For 9 crystals of three elements, the effective hole mass and minimum direct gap were calculated with PBEsol using CP2K, and the results are given below. These calculations were performed on structures that had already been relaxed at the PBE+D3(BJ) level.

```
crystal          hole mass (mₑ)  minimum direct gap (eV)
TiAsCl (P3m1)              1.53                    0.829
NbGaO4 (P2/m)              1.26                    2.610
MoTeSe (R3m)               0.96                    1.306
W3MoSe8 (P-6m2)            0.86                    1.281
W4Se7S (Cm)                0.79                    1.155
MoTeSe (P-6m2)             0.75                    0.678
WSeS (P-3m1)               0.72                    1.747
TaBiC2 (R3m)               0.66                    1.029
ZrHfS4 (P-3m1)             0.63                    1.396
```

No clear relation between the effective hole mass and the minimum direct gap is seen in this table. Among the listed crystals, the minimum direct gap of NbGaO4 is largest and that of MoTeSe (P-6m2) is smallest, with 2.610 eV and 0.678 eV respectively.